### Debye temperature, bulk modulus, formation energy and density of crystals of space group R3m that contain iridium

For 6 crystals of space group R3m that contain iridium, the Debye temperature, bulk modulus, formation energy and density were calculated with PET-OMat-S, using UPET, and are listed in the table.

```
crystal,elastic Debye temperature (K),bulk modulus (GPa),formation energy (eV/atom),density (g/cm³)
CoIr2Ru2,463,277.2,0.058,15.8
LaCe2Ir9,241,192.7,-0.577,16.2
Zn2AuIrGe2,166,95.5,-0.156,10.0
AlCu2Ir,256,176.8,-0.243,11.0
Ni3Ag4Ir,285,144.8,0.254,11.3
V2Ir9W,435,341.4,-0.463,19.5
```

The Debye temperature is highest for CoIr2Ru2 and lowest for Zn2AuIrGe2, with values of 463 K and 166 K. Crystals with a higher bulk modulus tend to have a higher Debye temperature as well. The trend does not hold for LaCe2Ir9 and Ni3Ag4Ir. Although LaCe2Ir9 has a higher bulk modulus (192.7 GPa versus 144.8 GPa), its Debye temperature is lower, at 241 K compared with 285 K.